Calculated mean nearest-neighbour distance, work function and density of states near the Fermi level of films that contain tellurium

Below are 11 films that contain tellurium with their mean nearest-neighbour distance, work function and density of states near the Fermi level. We computed them with PBE, using CP2K 2026.2.

```
crystal          crystal structure                     film  mean nearest-neighbour distance (Å)  work function (eV)  DOS within 0.2 eV of the Fermi level (states/eV per atom)
Ni3P2Te4(10-10)                  –   10 Å, P at the surface                               2.4103                5.00                                                      0.524
Ni3Te2S(10-10)                   –   10 Å, S at the surface                               2.5298                5.17                                                      0.728
Ni3Te2Se(10-10)                  –  10 Å, Se at the surface                               2.5563                4.95                                                      0.689
Pd3Te4S2(10-10)                  –   10 Å, S at the surface                               2.5755                5.38                                                      0.366
Ni3Te4I2(10-10)                  –   10 Å, I at the surface                               2.5848                4.87                                                      0.490
NiTe(10-10)                      –  10 Å, Te at the surface                               2.5892                4.55                                                      0.676
Te5S2(0001)                      –   14 Å, S at the surface                               2.5995                5.37                                                      0.329
Te5Se2(0001)                     –  14 Å, Se at the surface                               2.6951                5.11                                                      0.352
PtTe2(10-10)             CdI2 type                    7.0 Å                               2.7024                4.64                                                      0.263
PdTe2(10-10)             CdI2 type                    7.1 Å                               2.7041                4.86                                                      0.283
Te6S(10-11)                      –   15 Å, S at the surface                               2.7616                5.94                                                      0.460
```

Ni3Te2S(10-10) has the highest density of states near the Fermi level, at 0.728 states/eV per atom. PtTe2(10-10) has the lowest density of states near the Fermi level, at 0.263 states/eV per atom. A larger mean nearest-neighbour distance tends to go with a lower density of states near the Fermi level. Not all crystals follow this. Te6S(10-11) has a larger mean nearest-neighbour distance than Te5S2(0001), 2.7616 Å against 2.5995 Å. Its density of states near the Fermi level, 0.460 states/eV per atom, is still higher than the 0.329 states/eV per atom of Te5S2(0001). For the 5 crystals that contain nickel, the density of states near the Fermi level averages 0.621 states/eV per atom. The remaining crystals average 0.342 states/eV per atom.